Calculations with PBEsol in Elk 10.4.9 gave the Fermi velocity and density of states near the Fermi level for 17 crystals that contain platinum, which are tabulated below. The calculations were carried out on structures relaxed with PBE. Unlike the other columns, the mean atomic mass was derived from the formula rather than calculated.

```
crystal     structure  mean Fermi velocity (×10⁵ m/s)  DOS within 0.2 eV of the Fermi level (states/eV per atom)  mean atomic mass (u)
LiIn2Pt       Heusler                            10.9                                                      0.250                 107.9
LiGa2Pt       Heusler                            10.4                                                      0.235                  85.4
Zn2Pt    antifluorite                            10.3                                                      0.291                 108.6
Hg2Pt    antifluorite                            10.3                                                      0.344                 198.8
Al2Pt    antifluorite                             9.8                                                      0.399                  83.0
Al2Pt          I4/mmm                             9.6                                                      0.242                  83.0
PtSi        CsCl type                             9.2                                                      0.354                 111.6
AuPt2Sn       Heusler                             8.7                                                      0.464                 176.5
Zn2PdPt        P4/mmm                             7.8                                                      0.322                 108.1
MnPtSb   half-Heusler                             6.9                                                      0.310                 123.9
PtTe2       CdI2 type                             5.4                                                      0.422                 150.1
MnPt3      Cu3Au type                             4.0                                                      0.836                 160.0
ScPt3      Cu3Au type                             3.8                                                      0.704                 157.5
InPt3      Cu3Au type                             3.8                                                      0.782                 175.0
NiPtRu2          P4mm                             3.7                                                      1.246                 114.0
GaPt3      Cu3Au type                             3.4                                                      0.668                 163.7
NiPtRu2          P3m1                             3.0                                                      1.364                 114.0
```

- The Fermi velocity tended to fall as the density of states near the Fermi level rose.
- One deviation concerned Al2Pt (antifluorite) and MnPtSb. Although Al2Pt (antifluorite) had the higher density of states near the Fermi level, with 0.399 states/eV per atom against 0.310 states/eV per atom, its Fermi velocity (9.8 ×10⁵ m/s) was higher than that of MnPtSb (6.9 ×10⁵ m/s).
- A second deviation was observed for MnPt3, whose density of states near the Fermi level of 0.836 states/eV per atom exceeded the 0.668 states/eV per atom of GaPt3, and whose Fermi velocity of 4.0 ×10⁵ m/s was nonetheless higher than that of GaPt3 (3.4 ×10⁵ m/s).
- The density of states near the Fermi level ranged from 0.235 states/eV per atom for LiGa2Pt to 1.364 states/eV per atom for NiPtRu2 (P3m1).